Films with (100) faces: surface energy, mean nearest-neighbour distance and work function

Below are r2SCAN results for 10 films with (100) faces. The calculations were run in the unnamed plane-wave code and give the surface energy, mean nearest-neighbour distance and work function of each crystal.

```
crystal	crystal structure	film	surface energy (J/m²)	mean nearest-neighbour distance (Å)	work function (eV)
SrCaSb(100)	I4/mmm	12.1 Å	0.7	3.284	2.9
AlCu(100)	C2/m	3.8 Å	1.4	2.523	4.4
AlInBAs3(100)	Imm2	5.7 Å	0.7	2.310	4.7
TaWN2(100)	Imm2	4.4 Å	2.9	2.094	4.2
AuSn2(100)	Pbca	6.9 Å	0.6	2.722	4.1
HfNi2Si2(100)	I4/mmm	3.7 Å	2.2	2.306	4.5
Mg4NiO5(100)	C2/m	12.8 Å	3.4	2.006	4.2
GaNi2As(100)	Pmn2_1	10.4 Å	1.4	2.314	4.8
NiPdGe2(100)	Pmn2_1	7.0 Å	1.4	2.364	4.6
Li2Mg(100)	Cmcm	12.2 Å	0.6	2.872	3.4
```

Of the crystals listed, 4 contain nickel. These have a mean surface energy of 2.1 J/m², compared with 1.1 J/m² for the remainder. The mean nearest-neighbour distance generally decreases with increasing surface energy. This holds for most, though not necessarily all, of the crystals. An example against the trend is AlCu(100). Its surface energy of 1.4 J/m² exceeds the 0.7 J/m² of AlInBAs3(100). Its mean nearest-neighbour distance of 2.523 Å is nonetheless larger than that of AlInBAs3(100), which is 2.310 Å.